## Calculated band gap, electron affinity and ionisation energy of single layers

Calculations with r2SCAN in GPAW 26.7.0 gave the band gap, electron affinity and ionisation energy of 14 single layers, which are collected in this table. Before these calculations, all structures had been relaxed with PBE+D3(BJ).

| crystal | band gap (eV) | electron affinity (eV) | ionisation energy (eV) |
|---|---|---|---|
| HfSe2 | 0.9 | 4.96 | 5.8 |
| HfO2 | 5.4 | 2.86 | 8.3 |
| HfS2 | 1.6 | 5.11 | 6.7 |
| GaCuBr4 | 0.6 | 4.71 | 5.3 |
| InTe | 2.0 | 3.76 | 5.7 |
| GaTe | 1.9 | 3.73 | 5.6 |
| CuI | 2.5 | 2.42 | 4.9 |
| Cr2SiGeTe6 | 0.6 | 4.46 | 5.1 |
| MgZnCl4 | 5.3 | 3.03 | 8.3 |
| CdCl2 | 4.6 | 3.79 | 8.4 |
| PtS2 | 2.0 | 4.64 | 6.7 |
| WS2 | 2.1 | 3.85 | 5.9 |
| LiBiBr4 | 2.9 | 4.37 | 7.3 |
| ZrS2 | 1.4 | 5.30 | 6.7 |

In most cases, a larger electron affinity went with a smaller band gap. The tendency did not hold for LiBiBr4 and GaTe. LiBiBr4 had an electron affinity of 4.37 eV and a band gap of 2.9 eV, while GaTe had 3.73 eV and 1.9 eV, so the larger electron affinity came with the larger band gap. No crystal in the table had an electron affinity above that of ZrS2, which was 5.30 eV, or below that of CuI, which was 2.42 eV.